Calculations with PBE in FLEUR MaX-R8.1 gave the minimum direct gaps for 6 crystals of the CsCl type, which are tabulated below. Prior to these calculations, the structures were relaxed with r2SCAN. The mean atomic mass was not a result of the calculations but followed from the chemical formula.

| crystal | mean atomic mass (u) | minimum direct gap (eV) |
|---|---|---|
| CsI | 129.9 | 3.9 |
| CsBr | 106.4 | 4.4 |
| RbI | 106.2 | 3.7 |
| KI | 83.0 | 3.7 |
| RbBr | 82.7 | 4.2 |
| KBr | 59.5 | 4.3 |

- The minimum direct gap did not vary monotonically down the group in the series KBr 4.3 eV, RbBr 4.2 eV, CsBr 4.4 eV.
- The minimum direct gap and the mean atomic mass did not follow each other in any evident way.
- Grouping the crystals showed a mean minimum direct gap of 4.3 eV for the 3 that contain bromine, against 3.8 eV for all others.